For 14 crystals that contain gallium I calculated the longitudinal speed of sound, minimum optical phonon frequency and shear modulus with SevenNet-0, running the calculations in SevenNet 0.13.0. The table lists the results. Note on the mean atomic mass: it is derived from the formula, not from the calculations.

```json
[
  {"crystal": "Mg3GaN", "structure": "Pm-3m", "mean atomic mass (u)": 31.33, "longitudinal speed of sound (km/s)": 5.097, "min. optical phonon at Γ (cm⁻¹)": 91.14, "shear modulus (GPa)": 20.0},
  {"crystal": "Sc4GaN5", "structure": "Immm", "mean atomic mass (u)": 31.96, "longitudinal speed of sound (km/s)": 8.659, "min. optical phonon at Γ (cm⁻¹)": 109.80, "shear modulus (GPa)": 113.5},
  {"crystal": "Sc3GaInN5", "structure": "R3m", "mean atomic mass (u)": 38.94, "longitudinal speed of sound (km/s)": 6.997, "min. optical phonon at Γ (cm⁻¹)": 49.55, "shear modulus (GPa)": 68.1},
  {"crystal": "Al2Ga4AsN5", "structure": "P3m1", "mean atomic mass (u)": 39.82, "longitudinal speed of sound (km/s)": 5.742, "min. optical phonon at Γ (cm⁻¹)": 45.44, "shear modulus (GPa)": 42.4},
  {"crystal": "Ba3VGa3Si2O14", "structure": "P321", "mean atomic mass (u)": 41.40, "longitudinal speed of sound (km/s)": 5.544, "min. optical phonon at Γ (cm⁻¹)": 78.37, "shear modulus (GPa)": 40.8},
  {"crystal": "GaIn6N7", "structure": "R3m", "mean atomic mass (u)": 61.19, "longitudinal speed of sound (km/s)": 5.322, "min. optical phonon at Γ (cm⁻¹)": 39.65, "shear modulus (GPa)": 50.7},
  {"crystal": "Al2Ga4Sb3P3", "structure": "P-4m2", "mean atomic mass (u)": 65.92, "longitudinal speed of sound (km/s)": 4.394, "min. optical phonon at Γ (cm⁻¹)": 38.84, "shear modulus (GPa)": 20.8},
  {"crystal": "Ga5As4P", "structure": "Imm2", "mean atomic mass (u)": 67.93, "longitudinal speed of sound (km/s)": 4.524, "min. optical phonon at Γ (cm⁻¹)": 61.79, "shear modulus (GPa)": 28.1},
  {"crystal": "MnGaNiRh", "structure": "Pmmm", "mean atomic mass (u)": 71.57, "longitudinal speed of sound (km/s)": 4.629, "min. optical phonon at Γ (cm⁻¹)": 90.05, "shear modulus (GPa)": 38.6},
  {"crystal": "AlGaSbAs", "structure": "R3m", "mean atomic mass (u)": 73.35, "longitudinal speed of sound (km/s)": 4.103, "min. optical phonon at Γ (cm⁻¹)": 60.42, "shear modulus (GPa)": 20.2},
  {"crystal": "GaIn2As2P", "structure": "P3m1", "mean atomic mass (u)": 80.03, "longitudinal speed of sound (km/s)": 3.965, "min. optical phonon at Γ (cm⁻¹)": 41.24, "shear modulus (GPa)": 21.6},
  {"crystal": "Ga3InSbAs3", "structure": "Amm2", "mean atomic mass (u)": 83.81, "longitudinal speed of sound (km/s)": 3.783, "min. optical phonon at Γ (cm⁻¹)": 49.00, "shear modulus (GPa)": 20.1},
  {"crystal": "GaAuTeSe", "structure": "R3m", "mean atomic mass (u)": 118.32, "longitudinal speed of sound (km/s)": 2.862, "min. optical phonon at Γ (cm⁻¹)": 32.19, "shear modulus (GPa)": 8.7},
  {"crystal": "LuGaIn2", "structure": "P4/mmm", "mean atomic mass (u)": 118.58, "longitudinal speed of sound (km/s)": 2.804, "min. optical phonon at Γ (cm⁻¹)": 55.53, "shear modulus (GPa)": 11.1}
]
```

I see a tendency for crystals with a higher mean atomic mass to have a lower longitudinal speed of sound, with some exceptions. Al2Ga4AsN5 has a higher mean atomic mass than Mg3GaN (39.82 u against 31.33 u), yet its longitudinal speed of sound is higher (5.742 km/s against 5.097 km/s). The tendency likewise fails for MnGaNiRh against Al2Ga4Sb3P3. The mean atomic mass is higher for MnGaNiRh (71.57 u) than for Al2Ga4Sb3P3 (65.92 u), while the longitudinal speed of sound is higher for MnGaNiRh (4.629 km/s) than for Al2Ga4Sb3P3 (4.394 km/s). In this table Sc4GaN5 reaches the highest longitudinal speed of sound, 8.659 km/s, while LuGaIn2 has the lowest longitudinal speed of sound, 2.804 km/s. The 5 crystals that contain nitrogen have a mean longitudinal speed of sound of 6.363 km/s, the others one of 4.068 km/s.